Calculations with PBE in VASP provide the mean nearest-neighbour distance, formation energy and density of the 10 crystals that contain palladium gathered in the table below.

\begin{tabular}{lrrr}
\hline
crystal & mean nearest-neighbour distance (Å) & formation energy (eV/atom) & density (g/cm³) \\
\hline
CoPd3Te2SeS (P3m1) & 2.61 & -0.198 & 8.16 \\
Pd5Pt3Ge8 (Pm) & 2.52 & -0.457 & 10.54 \\
Mn2ZnPd (P4/mmm) & 2.66 & -0.055 & 8.02 \\
Pd6BiSb3Se4 (Cm) & 2.58 & -0.361 & 8.35 \\
SrPd2AsP (I4mm) & 2.62 & -0.792 & 7.04 \\
Cs2AuPdF6 (Fm-3m) & 2.36 & -1.773 & 6.22 \\
In2NiPd (P2\_1/m) & 2.68 & -0.276 & 9.31 \\
SrZrPd4Si4 (P4mm) & 2.56 & -0.697 & 6.79 \\
CaPd2AsP (P4mm) & 2.58 & -0.760 & 6.46 \\
PdF2 (I4\_1/amd) & 2.11 & -1.021 & 5.10 \\
\hline
\end{tabular}

Of the crystals listed, Mn2ZnPd has the highest formation energy, -0.055 eV/atom, and Cs2AuPdF6 the lowest, at -1.773 eV/atom. The density and the formation energy tend to go together: where the density is higher, the formation energy is mostly higher as well. The tendency does not hold everywhere. Compared with Mn2ZnPd, Pd5Pt3Ge8 has the higher density (10.54 g/cm³ against 8.02 g/cm³) but a formation energy that is lower, -0.457 eV/atom against -0.055 eV/atom.

Whether all of these crystals can be made is not something these calculations can tell, and several of them are known only on paper.